### Net spin moment per atom and mean nearest-neighbour distance of single layers

The table below lists the net spin moment per atom and mean nearest-neighbour distance of 8 single layers, calculated with LDA in GPAW.

| crystal | net moment per atom (μB) | mean nearest-neighbour distance (Å) |
|---|---|---|
| MnGe2S4 | 0.4 | 2.3451 |
| CrSBr | 1.0 | 2.3758 |
| MnGe2Se4 | 0.4 | 2.4913 |
| MnPTe3 | 0.3 | 2.4835 |
| Cr2GeSnTe6 | 0.6 | 2.6296 |
| MnSnP2S6 | 0.5 | 2.1680 |
| VCoS2Br2 | 0.3 | 2.3034 |
| MnGe2Te4 | 0.4 | 2.6803 |

No clear tendency links the net spin moment per atom to the mean nearest-neighbour distance in this table. The mean net spin moment per atom is 0.4 μB among the 5 crystals that contain manganese and 0.6 μB among all others.